Crystals of space group R3m: mean nearest-neighbour distance, elastic constant C33, elastic constant C12 and elastic constant C13

In the following table, 6 crystals of space group R3m are compared by their mean nearest-neighbour distance, elastic constant C33, elastic constant C12 and elastic constant C13. These values come from calculations with r2SCAN in VASP 6.6.1.

\begin{tabular}{lrrrr}
\hline
crystal & mean nearest-neighbour distance (Å) & C33 (GPa) & C12 (GPa) & C13 (GPa) \\
\hline
MgHfO3 & 1.985 & 201 & 120 & 75.1 \\
AlCdPS & 2.367 & 149 & 49 & 46.8 \\
Al2SbAs & 2.519 & 131 & 38 & 32.4 \\
InCdPS & 2.536 & 114 & 47 & 40.7 \\
Cd2TeS & 2.625 & 80 & 29 & 29.6 \\
KNbS3 & 2.497 & 72 & 38 & 27.1 \\
\hline
\end{tabular}

The largest mean nearest-neighbour distance is found for Cd2TeS and the smallest for MgHfO3, with values of 2.625 Å and 1.985 Å. The mean nearest-neighbour distance and the elastic constant C12 tend to move in opposite directions, so a larger mean nearest-neighbour distance usually comes with a lower elastic constant C12. An exception is InCdPS: its mean nearest-neighbour distance is larger than that of KNbS3 (2.536 Å against 2.497 Å), yet its elastic constant C12 is higher (47 GPa against 38 GPa).